**Outward shift of the neighbours and defect formation energy of zinc vacancies**

We look at the outward shift of the neighbours and defect formation energy of 13 zinc vacancies. The numbers are calculated, not measured. The method is MACE-MPA-0, and the program is MACE.

| crystal | crystal structure | defect | mean outward shift of neighbours (Å) | defect formation energy (eV) |
|---|---|---|---|---|
| ZnO | P4_2/mnm | Zn vacancy, cell of 31 atoms | 0.2 | 4.105 |
| Zn2CdO3 | P6_3mc | Zn vacancy (site 1 of 2), cell of 47 atoms | 0.2 | 4.496 |
| MgZn3O4 | P3m1 | Zn vacancy (site 2 of 3), cell of 31 atoms | 0.2 | 4.517 |
| Ti2ZnCdO6 | R3 | Zn vacancy, cell of 39 atoms | 0.1 | 3.951 |
| Mg3ZnO4 | Pm-3m | Zn vacancy, cell of 31 atoms | 0.1 | 3.025 |
| ZnGa2O4 | spinel | Zn vacancy, cell of 27 atoms | 0.1 | 6.171 |
| MnZnS2 | Cm | Zn vacancy, cell of 31 atoms | 0.0 | 2.140 |
| ZnCdHgS3 | P3m1 | Zn vacancy, cell of 23 atoms | 0.0 | 3.067 |
| Zn3Ag3Ge2 | Pmm2 | Zn vacancy (site 2 of 2), cell of 31 atoms | −0.1 | 0.080 |
| Zn8Cu5 | I-43m | Zn vacancy (11-fold site), cell of 25 atoms | −0.1 | 0.613 |
| TiZn | CsCl type | Zn vacancy, cell of 31 atoms | −0.1 | 1.849 |
| Mg2ZnCdTe4 | P3m1 | Zn vacancy, cell of 31 atoms | −0.1 | 1.733 |
| ZnCdSn2As4 | I-4 | Zn vacancy, cell of 39 atoms | −0.2 | 1.204 |

The highest defect formation energy in the table is that of the Zn vacancy in ZnGa2O4. The lowest is that of the Zn vacancy in Zn3Ag3Ge2. A higher defect formation energy usually means a larger outward shift of the neighbours in this table. The link is a tendency, not an exact one. The Zn vacancy in ZnGa2O4 and the Zn vacancy in ZnO do not fit the tendency. The Zn vacancy in ZnGa2O4 has a higher defect formation energy (6.171 eV, against 4.105 eV for the Zn vacancy in ZnO). Its outward shift of the neighbours is smaller all the same (0.1 Å, against 0.2 Å). The 6 crystals that contain oxygen have a mean defect formation energy of 4.378 eV. The others have a mean of 1.527 eV.

The defects are neutral. Their energies are for atoms exchanged with the pure elements.